Elastic constant C13, formation energy, elastic constant C33 and shear modulus for a set of crystals that contain boron

For 14 crystals that contain boron, the elastic constant C13, formation energy, elastic constant C33 and shear modulus given here were calculated with r2SCAN, using the unnamed plane-wave code.

```json
[
  {"crystal": "B2PN", "structure": "P3m1", "C13 (GPa)": 54.6, "formation energy (eV/atom)": -0.286, "C33 (GPa)": 678.5, "shear modulus (GPa)": 194.09},
  {"crystal": "BaScBO3F2", "structure": "P-62c", "C13 (GPa)": 35.6, "formation energy (eV/atom)": -3.572, "C33 (GPa)": 97.2, "shear modulus (GPa)": 33.68},
  {"crystal": "GaAg2BSe4", "structure": "I-4", "C13 (GPa)": 57.0, "formation energy (eV/atom)": -0.335, "C33 (GPa)": 76.2, "shear modulus (GPa)": 14.78},
  {"crystal": "WMoB", "structure": "P3m1", "C13 (GPa)": 179.9, "formation energy (eV/atom)": -0.171, "C33 (GPa)": 538.2, "shear modulus (GPa)": 168.51},
  {"crystal": "GaBP2", "structure": "P-4m2", "C13 (GPa)": 69.8, "formation energy (eV/atom)": -0.272, "C33 (GPa)": 238.5, "shear modulus (GPa)": 90.77},
  {"crystal": "W2SiB", "structure": "P-6m2", "C13 (GPa)": 198.7, "formation energy (eV/atom)": -0.005, "C33 (GPa)": 501.5, "shear modulus (GPa)": 83.27},
  {"crystal": "LuB2C2", "structure": "P4/mbm", "C13 (GPa)": 29.8, "formation energy (eV/atom)": -0.529, "C33 (GPa)": 247.1, "shear modulus (GPa)": 130.18},
  {"crystal": "LaAg3B2", "structure": "P6/mmm", "C13 (GPa)": 95.1, "formation energy (eV/atom)": 0.427, "C33 (GPa)": 148.8, "shear modulus (GPa)": 50.08},
  {"crystal": "InBPN", "structure": "P3m1", "C13 (GPa)": 55.5, "formation energy (eV/atom)": -0.240, "C33 (GPa)": 378.4, "shear modulus (GPa)": 79.65},
  {"crystal": "Mg6Zn2BN", "structure": "P4/mmm", "C13 (GPa)": 30.7, "formation energy (eV/atom)": -0.034, "C33 (GPa)": 129.9, "shear modulus (GPa)": 34.08},
  {"crystal": "GaBP2", "structure": "R3m", "C13 (GPa)": 47.7, "formation energy (eV/atom)": -0.231, "C33 (GPa)": 290.9, "shear modulus (GPa)": 85.96},
  {"crystal": "YB2C2", "structure": "P4/mbm", "C13 (GPa)": 38.8, "formation energy (eV/atom)": -0.589, "C33 (GPa)": 230.0, "shear modulus (GPa)": 130.66},
  {"crystal": "InBP2", "structure": "P-4m2", "C13 (GPa)": 66.8, "formation energy (eV/atom)": -0.023, "C33 (GPa)": 210.7, "shear modulus (GPa)": 61.23},
  {"crystal": "Zr2RuB", "structure": "P6_3/mmc", "C13 (GPa)": 136.1, "formation energy (eV/atom)": -0.283, "C33 (GPa)": 272.6, "shear modulus (GPa)": 43.35}
]
```

In general, a higher shear modulus goes together with a higher elastic constant C33 in this set, although the relation is not strict. YB2C2 and InBPN illustrate that the relation is not strict: YB2C2 has the higher shear modulus of the two (130.66 GPa against 79.65 GPa), yet the lower elastic constant C33 (230.0 GPa against 378.4 GPa).

Another case of this kind concerns LuB2C2 and W2SiB. The shear modulus of LuB2C2 is higher, at 130.18 GPa as opposed to 83.27 GPa, while its elastic constant C33 is lower, with 247.1 GPa for LuB2C2 and 501.5 GPa for W2SiB. The shear modulus ranges from 14.78 GPa for GaAg2BSe4 to 194.09 GPa for B2PN.